For each of 8 crystals that contain lanthanum, the file records the minimum direct gap, volume per atom and effective hole mass as calculated with LDA using GPAW.

```
crystal	structure	minimum direct gap (eV)	volume per atom (Å³)	hole mass (mₑ)
LaLuO3	P3m1	4.3	13.9	1.2
LaYAl2O6	R32	4.6	10.2	1.0
La2LuScO6	P-6m2	3.4	14.9	2.2
La2YAlO6	R-3	4.3	12.5	1.4
LaScO3	P3m1	3.8	13.1	2.0
KLaTe2	R-3m	1.9	35.9	0.4
KLaZr2O6	I-42m	3.8	13.2	1.2
LaYSe3	P3m1	1.5	26.5	0.3
```

Sorting the table by volume per atom shows that the minimum direct gap is mostly smaller where the volume per atom is larger, though not in every case. The trend does not hold for LaLuO3 and LaScO3. Although LaLuO3 has the larger volume per atom of the two (13.9 Å³ versus 13.1 Å³), its minimum direct gap of 4.3 eV is larger than that of LaScO3 (3.8 eV). The largest volume per atom in the table belongs to KLaTe2 (35.9 Å³), and the smallest to LaYAl2O6 (10.2 Å³).

LDA usually gives volumes slightly smaller than measured, and so densities slightly too high.